We calculated the densities of states near the Fermi level of 6 crystals of space group P-6m2 that contain nitrogen. The method was LDA. The calculations ran in SIESTA. The crystal structures were relaxed beforehand with PBE+D3(BJ). Unlike the other values, the mean atomic mass is fixed by the formula.

| crystal | mean atomic mass (u) | DOS within 0.2 eV of the Fermi level (states/eV per atom) |
|---|---|---|
| WMoBr2N2 | 78 | 0.69 |
| LiVNCl | 27 | 0.53 |
| LiVBrN | 38 | 0.52 |
| TaMoN2Cl2 | 63 | 0.51 |
| AlPN2 | 21 | 0.38 |
| ScB3N4 | 17 | 0.27 |

The highest density of states near the Fermi level in the table belongs to WMoBr2N2, at 0.69 states/eV per atom. The lowest belongs to ScB3N4, at 0.27 states/eV per atom. As a rule, a higher mean atomic mass goes with a higher density of states near the Fermi level in this table. Compare TaMoN2Cl2 with LiVNCl. TaMoN2Cl2 has a mean atomic mass of 63 u, LiVNCl one of 27 u. Still, TaMoN2Cl2 has a lower density of states near the Fermi level, with 0.51 states/eV per atom against 0.53 states/eV per atom.